I ran rev-vdW-DF2 calculations in CP2K 2026.2 for 10 point defects in crystals that contain tellurium, and the table gives the resulting maximum gap near the Fermi level and defect formation energy.

| crystal | crystal structure | defect | max. gap near the Fermi level (eV) | defect formation energy (eV) |
|---|---|---|---|---|
| Ge2PbTe2Se | P3m1 | Se-on-Te antisite (6-fold site), cell of 24 atoms | 0.694 | -0.21 |
| WMoTe2Se2 | P-6m2 | W-on-Mo antisite, cell of 24 atoms | 0.650 | 0.66 |
| WTeSe | P-6m2 | Te-on-Se antisite, −0.5% biaxial strain in the (0001) plane, cell of 24 atoms | 0.725 | 0.90 |
| SnSb2Te4 | R-3m | Sn vacancy, cell of 27 atoms | 0.464 | 0.94 |
| Ge2BiSb3Te8 | Pm | Te vacancy (site 6 of 8), cell of 27 atoms | 0.203 | 1.39 |
| SnPbTeSe | R3m | Sn vacancy, cell of 27 atoms | 0.478 | 1.72 |
| ScGe2SbTe5 | P3m1 | Sb-on-Sc antisite, cell of 36 atoms | 0.461 | 2.84 |
| W2TeSe3 | P3m1 | Se vacancy (site 1 of 3), cell of 23 atoms | 0.307 | 3.34 |
| Mo2Te3Se | P3m1 | Mo-on-Te antisite (site 3 of 3), cell of 24 atoms | 0.263 | 3.73 |
| WMo3Te6Se2 | Pmm2 | Te interstitial, cell of 25 atoms | 0.213 | 4.25 |

The Se-on-Te antisite in Ge2PbTe2Se shows the lowest defect formation energy (-0.21 eV), and the Te interstitial in WMo3Te6Se2 the highest (4.25 eV). The defect formation energy and the maximum gap near the Fermi level broadly move in opposite directions. Crystals with a higher defect formation energy mostly have a smaller maximum gap near the Fermi level. An exception is the Se vacancy in W2TeSe3: its defect formation energy (3.34 eV) is higher than that of the Te vacancy in Ge2BiSb3Te8 (1.39 eV), yet its maximum gap near the Fermi level (0.307 eV) is larger than that of the Te vacancy in Ge2BiSb3Te8 (0.203 eV). Of the crystals listed, 3 contain molybdenum. Their mean defect formation energy is 2.88 eV, while the others have a mean of 1.56 eV.

The defects are neutral, and their energies refer to atoms exchanged with the pure elements.